## Crystals with the cubic Laves structure: minimum optical phonon frequency, lattice parameter a and density

This table collects minimum optical phonon frequency, lattice parameter a and density for 18 crystals with the cubic Laves structure, each calculated with MACE-MPA-0 in MACE 0.3.16.

| crystal | min. optical phonon at Γ (cm⁻¹) | a (Å) | density (g/cm³) |
|---|---|---|---|
| ThNi2 | 58.43 | 7.3536 | 11.7 |
| NbZn2 | 103.96 | 7.1414 | 8.2 |
| CsZn2 | -56.67 | 9.0637 | 4.7 |
| CaRh2 | 84.88 | 7.5958 | 7.5 |
| TiTa2 | 40.69 | 7.7293 | 11.8 |
| MgZn2 | 60.23 | 7.3564 | 5.2 |
| ZrCr2 | 177.36 | 7.1697 | 7.0 |
| LaNi2 | 89.90 | 7.3526 | 8.6 |
| TaV2 | 130.95 | 7.1358 | 10.3 |
| YIr2 | 76.90 | 7.5845 | 14.4 |
| CaPt2 | 72.18 | 7.6972 | 12.5 |
| TaZn2 | 102.39 | 7.0871 | 11.6 |
| NaAu2 | 48.37 | 7.9752 | 10.9 |
| MgRu2 | -69.03 | 7.2754 | 7.8 |
| TiMo2 | 119.70 | 7.3705 | 8.0 |
| HfNi2 | 85.37 | 6.9333 | 11.8 |
| ZrTa2 | 52.62 | 7.8668 | 12.4 |
| Co2Mo | 21.74 | 6.6096 | 9.8 |

Lattice parameter a does not follow density in any clear way here. The density is highest for YIr2 and lowest for CsZn2, at 14.4 g/cm³ and 4.7 g/cm³ respectively. The mean density is 7.4 g/cm³ among the 4 crystals that contain zinc and 10.3 g/cm³ among the others. Phonon frequencies are listed below, with imaginary frequencies shown as negative values. A structure with any of these is not stable in the form given.